# Table of maximum atomic spin moment, density of states near the Fermi level and work function for a set of films that contain cobalt

The table below lists the maximum atomic spin moment, density of states near the Fermi level and work function of 8 films that contain cobalt, as calculated with revPBE in SIESTA. Prior to these calculations, the crystal structures had been relaxed with PBEsol.

\begin{tabular}{lrrrrr}
\hline
crystal & crystal structure & film & max. spin moment of an atom (μB) & DOS within 0.2 eV of the Fermi level (states/eV per atom) & work function (eV) \\
\hline
FeCo4(110) & I4/mmm & 5.2 Å & 2.942 & 1.17 & 4.2 \\
CoNiPd(11-20) & P3m1 & 6.5 Å & 2.019 & 1.13 & 4.1 \\
AlCo(10-10) & R-3m & 3.9 Å & 1.375 & 1.01 & 3.9 \\
FeCoNi(100) & I4mm & 6.1 Å & 3.002 & 0.96 & 3.8 \\
CoCu2(110) & I4/mmm & 5.2 Å & 1.817 & 0.87 & 4.3 \\
CoCu3Ag(010) & Imm2 & 7.2 Å & 1.856 & 0.83 & 4.1 \\
ZrTiCoSi2(100) & I-4m2 & 5.6 Å & 0.820 & 0.78 & 3.5 \\
FeCoO2(110) & P4/mmm & 8.5 Å & 3.705 & 0.50 & 3.8 \\
\hline
\end{tabular}

At the upper end of the range, FeCoO2(110) reaches a maximum atomic spin moment of 3.705 μB. At the lower end stands ZrTiCoSi2(100), with 0.820 μB. Within this set of crystals, the maximum atomic spin moment gives no reliable indication of the density of states near the Fermi level. The 3 crystals that contain iron have a mean maximum atomic spin moment of 3.216 μB, compared with 1.577 μB for the others.